## Minimum direct gaps computed for a set of crystals that contain sulfur

Using PBEsol in Elk, we computed the minimum direct gaps of 8 crystals that contain sulfur. The table summarizes these results. The crystal structures were relaxed beforehand with r2SCAN. The mean atomic mass is not a computed result. It follows directly from the chemical formula.

```json
[
  {"crystal": "SiS2", "structure": "P3_221", "mean atomic mass (u)": 30.7, "minimum direct gap (eV)": 2.56},
  {"crystal": "ZnS", "structure": "P6_3mc", "mean atomic mass (u)": 48.7, "minimum direct gap (eV)": 2.04},
  {"crystal": "SrS", "structure": "rock salt", "mean atomic mass (u)": 59.8, "minimum direct gap (eV)": 2.84},
  {"crystal": "ZnBeHgS3", "structure": "P3m1", "mean atomic mass (u)": 61.9, "minimum direct gap (eV)": 0.84},
  {"crystal": "CaHgSO", "structure": "P6_3mc", "mean atomic mass (u)": 72.2, "minimum direct gap (eV)": 0.71},
  {"crystal": "CdS", "structure": "P6_3mc", "mean atomic mass (u)": 72.2, "minimum direct gap (eV)": 0.99},
  {"crystal": "CdS", "structure": "wurtzite", "mean atomic mass (u)": 72.2, "minimum direct gap (eV)": 1.02},
  {"crystal": "PbS", "structure": "rock salt", "mean atomic mass (u)": 119.6, "minimum direct gap (eV)": 0.33}
]
```

The minimum direct gap spans from 0.33 eV for PbS to 2.84 eV for SrS. A larger minimum direct gap usually goes with a lower mean atomic mass in this set. CdS (wurtzite) and ZnBeHgS3 run against this trend. CdS (wurtzite) has the larger minimum direct gap (1.02 eV against 0.84 eV). Yet its mean atomic mass is higher (72.2 u against 61.9 u).